For 8 crystals of space group P2_1, the formation energies were calculated in Quantum ESPRESSO at the PBE level and are listed in the table. The column for mean atomic mass is taken from the formula of each crystal rather than calculated.

```
crystal    formation energy (eV/atom)  mean atomic mass (u)
Ni2AsPS2                      -0.3375                  47.9
FePtSi2                       -0.4119                  76.8
Al2GaSbN2                     -0.4551                  45.6
Al2CoNi                       -0.4949                  42.9
Al2GaAsN2                     -0.6704                  37.8
Al2GaPN2                      -0.7596                  30.4
ScNbO4                        -3.0318                  33.6
YNbO4                         -3.0643                  41.0
```

At the two ends of the formation energy range are Ni2AsPS2, with -0.3375 eV/atom, and YNbO4, with -3.0643 eV/atom. Crystals with a higher mean atomic mass mostly have a higher formation energy as well. YNbO4 and Al2GaPN2 break the pattern. YNbO4 has the higher mean atomic mass, 41.0 u to 30.4 u, but its formation energy is lower, -3.0643 eV/atom to -0.7596 eV/atom.